### Calculated distance to the site's neighbours, change in volume per atom and substitution energy of point defects in crystals that contain carbon

Using VASP 6.6.1 with PBEsol, the distance to the site's neighbours, change in volume per atom and substitution energy were calculated for 13 point defects in crystals that contain carbon, and the table below gives the values.

```
crystal  crystal structure                                                                defect  mean distance to neighbours (Å)  change in volume (%)  substitution energy (eV)
TiSiC2                P3m1  As-doped, −1.5% biaxial strain in the (0001) plane, cell of 32 atoms                            2.315                 2.431                     2.067
WC                 WC type                                             P-doped, cell of 36 atoms                            2.304                 2.216                     0.916
Na4CaCS              P-6m2                                            As-doped, cell of 28 atoms                            2.905                 1.595                     2.309
SiC            zinc blende                                            Al-doped, cell of 32 atoms                            1.984                 1.026                     1.800
Cs2PtC2              P-3m1                                            Au-doped, cell of 30 atoms                            1.976                 0.851                     1.008
ZrHfC2                R-3m                                             B-doped, cell of 28 atoms                            2.369                 0.720                     1.142
MgNi3C               Pm-3m                                             B-doped, cell of 40 atoms                            1.924                 0.564                    -0.443
NbC              rock salt                                            Ta-doped, cell of 32 atoms                            2.214                -0.009                    -0.085
Zr2InC            P6_3/mmc                                            Al-doped, cell of 32 atoms                            3.222                -0.601                     0.332
TaSi3C4               P3m1                                             N-doped, cell of 32 atoms                            1.935                -0.717                    -1.120
SiGe2C                P3m1                                            Al-doped, cell of 36 atoms                            2.132                -0.718                     0.211
ZrAlWC               P-6m2                                            Ta-doped, cell of 32 atoms                            2.166                -1.084                     0.249
Si6SnC                  P1                                            Mg-doped, cell of 32 atoms                            2.733                -2.037                    -0.240
```

In most cases, a crystal with a higher substitution energy also has a larger change in volume per atom. Compared with B-doped MgNi3C, Ta-doped ZrAlWC has the higher substitution energy (0.249 eV against -0.443 eV). Even so, its change in volume per atom is smaller: -1.084 % against 0.564 %. Another counterexample is provided by Al-doped SiC and P-doped WC. With 1.800 eV, Al-doped SiC has a higher substitution energy than P-doped WC, which has 0.916 eV, but the change in volume per atom of Al-doped SiC, 1.026 %, is smaller than that of P-doped WC, 2.216 %. Among these crystals, the largest change in volume per atom belongs to As-doped TiSiC2 (2.431 %) and the smallest change in volume per atom to Mg-doped Si6SnC (-2.037 %). Here the defects carry no charge, and their energies are taken with the pure elements as the source and sink of atoms.